The table lists 15 crystals of space group P3m1 with their elastic constant C11 and elastic constant C12. All values were calculated with PBEsol in VASP.

```
crystal     C11 (GPa)  C12 (GPa)
ZnSnAsP         120.3      45.81
Al2BP3          166.6      53.31
ZrSiC2          270.3      93.85
TaMoN2          342.7     143.22
NbVCO           495.9     148.89
Zn5CdTe5S        78.5      37.36
MgZnCd4S6        86.7      51.41
LiInSe2          58.6      31.20
HgCdSe2          71.7      45.18
Mg2AsI           55.8      32.00
ZnCd2S3          95.4      48.64
Ba2SbI           29.9      13.14
Zn2HgTeSe2       84.6      38.95
CaAlAs          103.4      35.55
Si11Ge          181.6      53.60
```

The elastic constant C11 ranges from 29.9 GPa for Ba2SbI to 495.9 GPa for NbVCO. As a rule, a higher elastic constant C11 comes with a higher elastic constant C12. The trend is clear but not strict. CaAlAs and HgCdSe2 form an exception. The elastic constant C11 of CaAlAs is 103.4 GPa, against 71.7 GPa for HgCdSe2. The elastic constant C12 of CaAlAs is 35.55 GPa, which is lower than the 45.18 GPa of HgCdSe2.